**Table of density and minimum direct gap for crystals that contain titanium**

This table holds calculated density and minimum direct gap for 13 crystals that contain titanium. The method is r2SCAN, and the program is the unnamed code. The mean atomic mass is not a calculated result. It follows from the formula.

```
crystal	structure	density (g/cm³)	minimum direct gap (eV)	mean atomic mass (u)
Ti3Cu2P6TeO24	R3	3.5	0.69	27
TiGeO4	P2_1/c	5.2	1.95	31
Ti2GeSnO8	Immm	5.4	2.02	35
KLaTi2O6	I-42m	5.2	2.33	37
Zr3TiO8	Pmm2	5.6	3.20	37
Sr4Ti3O10	I4/mmm	5.1	2.61	38
ZrHfTi2O8	Cmm2	5.9	2.84	41
Ti2SiPbO6	P4/mmm	6.0	2.03	43
Zr2HfTiO8	P-4m2	6.8	2.72	45
BaSrZrTiO6	Pmmm	5.7	2.84	46
TiZn2PbO6	R3	7.1	2.14	48
SrZrTiPbO6	I-4	6.8	3.02	53
BaTi2PbO6	Amm2	7.0	2.96	54
```

Crystals with a higher mean atomic mass mostly have a higher density too. Ti2GeSnO8 and Sr4Ti3O10 are one counterexample. The mean atomic mass of Sr4Ti3O10 (38 u) is higher than that of Ti2GeSnO8 (35 u), but the density of Sr4Ti3O10 (5.1 g/cm³) is lower than that of Ti2GeSnO8 (5.4 g/cm³). Sr4Ti3O10 is less dense than Ti2GeSnO8 despite its heavier atoms. The whole effect comes from the volume per atom, 12.62 Å³ for Sr4Ti3O10 and 10.56 Å³ for Ti2GeSnO8, because density is mean atomic mass over that volume. Of the crystals here, 4 contain lead. The density averages 6.7 g/cm³ among them and 5.4 g/cm³ among the rest. The density ranges from 3.5 g/cm³ for Ti3Cu2P6TeO24 up to 7.1 g/cm³ for TiZn2PbO6.